All minimum direct gap, electron affinity and ionisation energy values for the 10 films with (001) faces that contain germanium below were calculated in CP2K 2026.2 at the PBE level.

| crystal | crystal structure | film | minimum direct gap (eV) | electron affinity (eV) | ionisation energy (eV) |
|---|---|---|---|---|---|
| SrCaGe(001) | Pnma | 9.2 Å | 0.1 | 2.260 | 2.408 |
| Ge(001) | Cmcm | 19.8 Å, H-capped | 0.2 | 3.632 | 3.789 |
| SiGe7(001) | C2/m | 8.0 Å, H-capped | 1.2 | 3.087 | 4.097 |
| SiGeSn(001) | C2/m | 10.6 Å, H-capped | 0.8 | 3.962 | 4.704 |
| Si3Ge(001) | C2/m | 6.7 Å, H-capped | 1.8 | 3.279 | 4.989 |
| HfGeO4(001) | I4_1/a | 5.2 Å | 3.4 | 4.159 | 7.337 |
| GeSnO4(001) | P2_1/c | 7.5 Å | 0.7 | 6.836 | 7.553 |
| ZrGeO4(001) | I4_1/a | 10.7 Å | 3.6 | 4.016 | 7.573 |
| GeO2(001) | Pbcn | 4.8 Å | 2.8 | 4.967 | 7.805 |
| SiGeO4(001) | P2_1 | 7.1 Å | 2.7 | 5.220 | 7.947 |

The minimum direct gap and the ionisation energy tend to rise together: where the minimum direct gap is larger, the ionisation energy is mostly higher too. SiGe7(001) and GeSnO4(001) go against this: SiGe7(001) has the larger minimum direct gap of the two (1.2 eV against 0.7 eV), yet its ionisation energy is lower (4.097 eV against 7.553 eV). At one end of the range stands ZrGeO4(001), whose minimum direct gap of 3.6 eV is the largest in the table, and at the other end SrCaGe(001), with 0.1 eV.